Below are the distance to the site's neighbours, density of states near the Fermi level and change in volume per atom of 12 point defects in crystals that contain molybdenum. All values come from PBE calculations run in VASP.

```
crystal     crystal structure                                                               defect  mean distance to neighbours (Å)  DOS within 0.4 eV of the Fermi level (states/eV per atom)  change in volume (%)
NiMoSi           half-Heusler                                           Al-doped, cell of 24 atoms                           2.4777                                                        1.0                  0.59
TaMo                     Cmmm                                                               25% Fe                           2.7733                                                        0.8                 −2.98
Nb2WMo                   Pmm2                                                             6.25% Pb                           3.0391                                                        0.7                  1.07
TaMoN2                   Pmm2                                                                25% O                           2.2812                                                        0.5                  2.26
TiMo3N4                 P-6m2  O-doped, +1.5% biaxial strain in the (0001) plane, cell of 32 atoms                           2.2745                                                        0.5                  0.14
W5Mo                     Cmmm                                                               20% Ta                           2.7974                                                        0.5                  1.78
TiMoN2                  P-6m2                      25% C, +0.8% biaxial strain in the (0001) plane                           2.1704                                                        0.5                  0.30
TaWMoP3                  P3m1                                           Ti-doped, cell of 24 atoms                           2.5114                                                        0.4                 −0.42
WMoN2                    P3m1                                                               25% In                           2.6882                                                        0.3                  6.76
W3MoSi5Ge3                 Cm                                                             11.1% Zn                           2.6759                                                        0.2                 −0.10
MoP2                   Cmc2_1                                           Se-doped, cell of 36 atoms                           2.2829                                                        0.2                  0.81
MoSi7C8                   R3m                                                              3.12% N                           1.9300                                                        0.2                 −0.35
```

Across these crystals, change in volume per atom does not follow distance to the site's neighbours in any obvious way.